The table below covers 9 crystals that contain germanium. The formation energy, mean nearest-neighbour distance and density of states near the Fermi level in it were calculated with LAK, using VASP 6.6.1.

```
crystal	structure	formation energy (eV/atom)	mean nearest-neighbour distance (Å)	DOS within 0.2 eV of the Fermi level (states/eV per atom)
Ge3C	P3m1	0.58	2.17	0.061
TiSiGe	F222	-0.31	2.59	0.345
MoSiGe	F222	-0.07	2.60	0.245
W2MoSi5Ge	Cm	-0.19	2.60	0.068
Ni3PtGe4	P4/mmm	0.12	2.61	0.515
WSiGe	I4mm	0.03	2.63	0.082
NbWSi2Ge2	Cmmm	-0.10	2.68	0.248
GeSn	NiAs type	0.43	2.97	0.440
BaMgGe	P4/nmm	-0.53	3.08	0.080
```

If you try to match formation energy against mean nearest-neighbour distance, nothing systematic comes out here. For formation energy, the two ends are Ge3C at 0.58 eV/atom and BaMgGe at -0.53 eV/atom.